The unnamed code was used with r2SCAN+D3(BJ)-ATM to calculate lattice parameter b, volume per atom and minimum direct gap. The calculations cover 8 crystals of space group Immm that contain oxygen. The table below gives the results.

```
crystal	b (Å)	volume per atom (Å³)	minimum direct gap (eV)
Zr4HfO10	5.07	10.9	4.044
HfTi3O8	6.55	10.9	2.543
Mg3Cd2O5	4.43	10.8	2.565
Zr4TiO10	5.03	10.6	2.300
Zr4GeO10	5.02	10.6	1.801
ZrHf2Si4SnO16	6.49	10.1	2.784
Si3SnO8	6.03	8.8	4.632
WSi3O8	5.94	8.7	0.287
```

In this table, the minimum direct gap and the volume per atom show no clear relation. Averaged over the 3 crystals that contain silicon, the volume per atom is 9.2 Å³. Averaged over the others, it is 10.8 Å³.